# Calculated values of maximum shift of a host atom and outward shift of the neighbours: point defects in crystals that contain titanium

For each of the 13 point defects in crystals that contain titanium below, the maximum shift of a host atom and outward shift of the neighbours were calculated with MACE-MPA-0, using MACE.

```json
[
  {"crystal": "ZrTiPb2O6", "crystal structure": "I4mm", "defect": "O vacancy (next to 1 Ti), cell of 29 atoms", "max. shift of a host atom (Å)": 0.552, "mean outward shift of neighbours (Å)": 0.547},
  {"crystal": "HfTi3O8", "crystal structure": "Cmmm", "defect": "O vacancy (site 3 of 3), cell of 23 atoms", "max. shift of a host atom (Å)": 0.390, "mean outward shift of neighbours (Å)": 0.331},
  {"crystal": "ZrHfTiGeO8", "crystal structure": "I-4", "defect": "O vacancy (next to 1 Ti), cell of 23 atoms", "max. shift of a host atom (Å)": 0.227, "mean outward shift of neighbours (Å)": 0.207},
  {"crystal": "TiAlO3", "crystal structure": "R3c", "defect": "Ti vacancy, cell of 39 atoms", "max. shift of a host atom (Å)": 0.194, "mean outward shift of neighbours (Å)": 0.125},
  {"crystal": "ZrTiO4", "crystal structure": "P2/c", "defect": "O vacancy (next to 1 Ti and 2 Zr), cell of 35 atoms", "max. shift of a host atom (Å)": 0.273, "mean outward shift of neighbours (Å)": 0.104},
  {"crystal": "TiRuTe", "crystal structure": "half-Heusler", "defect": "Ti vacancy, cell of 23 atoms", "max. shift of a host atom (Å)": 0.075, "mean outward shift of neighbours (Å)": 0.075},
  {"crystal": "TiNbN2", "crystal structure": "P-6m2", "defect": "Ti vacancy, cell of 35 atoms", "max. shift of a host atom (Å)": 0.073, "mean outward shift of neighbours (Å)": 0.064},
  {"crystal": "Ti4Si7Ge", "crystal structure": "C2", "defect": "Ge-on-Si antisite (site 4 of 5), cell of 24 atoms", "max. shift of a host atom (Å)": 0.065, "mean outward shift of neighbours (Å)": 0.026},
  {"crystal": "TiIr3O8", "crystal structure": "P2/m", "defect": "O vacancy (site 2 of 4), cell of 23 atoms", "max. shift of a host atom (Å)": 0.220, "mean outward shift of neighbours (Å)": 0.010},
  {"crystal": "Ti6Al5Ga", "crystal structure": "C2/m", "defect": "Al-on-Ti antisite (next to 6 Al, 2 Ga and 4 Ti), cell of 36 atoms", "max. shift of a host atom (Å)": 0.047, "mean outward shift of neighbours (Å)": 0.000},
  {"crystal": "TiRuO4", "crystal structure": "P-42_1m", "defect": "Ti-on-Ru antisite, cell of 24 atoms", "max. shift of a host atom (Å)": 0.078, "mean outward shift of neighbours (Å)": -0.020},
  {"crystal": "HfTi2CN2", "crystal structure": "Imm2", "defect": "Ti-on-Hf antisite, cell of 30 atoms", "max. shift of a host atom (Å)": 0.052, "mean outward shift of neighbours (Å)": -0.038},
  {"crystal": "TiCoNiSi6", "crystal structure": "P3m1", "defect": "Co-on-Si antisite (next to 3 Co, 6 Si and 1 Ti), cell of 36 atoms", "max. shift of a host atom (Å)": 0.136, "mean outward shift of neighbours (Å)": -0.045}
]
```

In terms of maximum shift of a host atom, the O vacancy in ZrTiPb2O6 comes top with 0.552 Å and the Al-on-Ti antisite in Ti6Al5Ga bottom with 0.047 Å. There is a broad tendency for the maximum shift of a host atom and the outward shift of the neighbours to rise together, with some exceptions. The tendency does not hold for the Co-on-Si antisite in TiCoNiSi6 and the Ge-on-Si antisite in Ti4Si7Ge. Although the Co-on-Si antisite in TiCoNiSi6 has a larger maximum shift of a host atom (0.136 Å, against 0.065 Å for the Ge-on-Si antisite in Ti4Si7Ge), its outward shift of the neighbours of -0.045 Å is smaller than the 0.026 Å of the Ge-on-Si antisite in Ti4Si7Ge.